We look at 17 crystals of space group R-3m in this table. The minimum direct gaps were calculated with r2SCAN+D4, using VASP. The crystal structures were relaxed beforehand with a different method, PBEsol. Unlike the other columns, the mean atomic mass depends only on the formula.

\begin{tabular}{lrr}
\hline
crystal & minimum direct gap (eV) & mean atomic mass (u) \\
\hline
AgBiS2 & 1.5 & 95 \\
RbBiS2 & 2.1 & 90 \\
KBiS2 & 2.1 & 78 \\
Cu3AuO2 & 0.6 & 70 \\
Ca2IN & 2.8 & 55 \\
Cu3AgO2 & 1.0 & 55 \\
Sr2HN & 2.1 & 48 \\
K5BrCl4 & 5.3 & 42 \\
LiCu3O2 & 1.5 & 38 \\
Na5BrCl4 & 5.1 & 34 \\
GaAlN2 & 3.5 & 31 \\
MgZnO2 & 3.7 & 30 \\
LiGaO2 & 5.0 & 27 \\
Li5BrCl4 & 6.2 & 26 \\
Al4C3 & 2.4 & 21 \\
Na4LiF5 & 7.4 & 19 \\
LiAlO2 & 7.5 & 16 \\
\hline
\end{tabular}

- The largest minimum direct gap belongs to LiAlO2 (7.5 eV). The smallest minimum direct gap belongs to Cu3AuO2 (0.6 eV).
- In most cases a higher mean atomic mass goes with a smaller minimum direct gap.
- K5BrCl4 and Al4C3 break the pattern. K5BrCl4 has the higher mean atomic mass, at 42 u against 21 u. Its minimum direct gap, 5.3 eV, is larger than the 2.4 eV of Al4C3.